The table lists density of states near the Fermi level, outward shift of the neighbours and defect formation energy for 7 point defects in crystals that contain titanium. All values were calculated with PBEsol in the unnamed plane-wave code.

<table>
<tr><th>crystal</th><th>crystal structure</th><th>defect</th><th>DOS within 0.4 eV of the Fermi level (states/eV per atom)</th><th>mean outward shift of neighbours (Å)</th><th>defect formation energy (eV)</th></tr>
<tr><td>Ti3PtSi4</td><td>Pm</td><td>Ti vacancy (site 2 of 3), cell of 31 atoms</td><td>0.558</td><td>−0.1</td><td>1.905</td></tr>
<tr><td>ZrHfTiN3</td><td>P3m1</td><td>Ti-on-Hf antisite, cell of 24 atoms</td><td>0.360</td><td>0.0</td><td>0.100</td></tr>
<tr><td>Ti8Si7Ge</td><td>Pmmm</td><td>Si vacancy (site 2 of 5), cell of 31 atoms</td><td>0.673</td><td>0.0</td><td>2.131</td></tr>
<tr><td>Ti5AlSb2</td><td>I4/mcm</td><td>Ti-on-Al antisite, cell of 32 atoms</td><td>1.058</td><td>0.0</td><td>1.834</td></tr>
<tr><td>TiNbAl12W2</td><td>I4/mmm</td><td>Ti-on-W antisite, cell of 32 atoms</td><td>0.293</td><td>0.0</td><td>−1.325</td></tr>
<tr><td>TiTaNbO6</td><td>C2/m</td><td>Nb-on-Ta antisite (site 1 of 2), cell of 36 atoms</td><td>0.345</td><td>0.0</td><td>0.609</td></tr>
<tr><td>TiAlNi2</td><td>Heusler</td><td>Al-on-Ni antisite, cell of 32 atoms</td><td>0.719</td><td>0.1</td><td>0.924</td></tr>
</table>

In most pairs of crystals, the one with the higher density of states near the Fermi level also has the higher defect formation energy. One exception is the Ti-on-Al antisite in Ti5AlSb2. Its density of states near the Fermi level of 1.058 states/eV per atom exceeds the 0.673 states/eV per atom of the Si vacancy in Ti8Si7Ge. Its defect formation energy, 1.834 eV, is nevertheless lower than the 2.131 eV of the Si vacancy in Ti8Si7Ge. The defect formation energy ranges from −1.325 eV for the Ti-on-W antisite in TiNbAl12W2 to 2.131 eV for the Si vacancy in Ti8Si7Ge. Defect energies are given for neutral defects. The reference for exchanged atoms is the pure elements.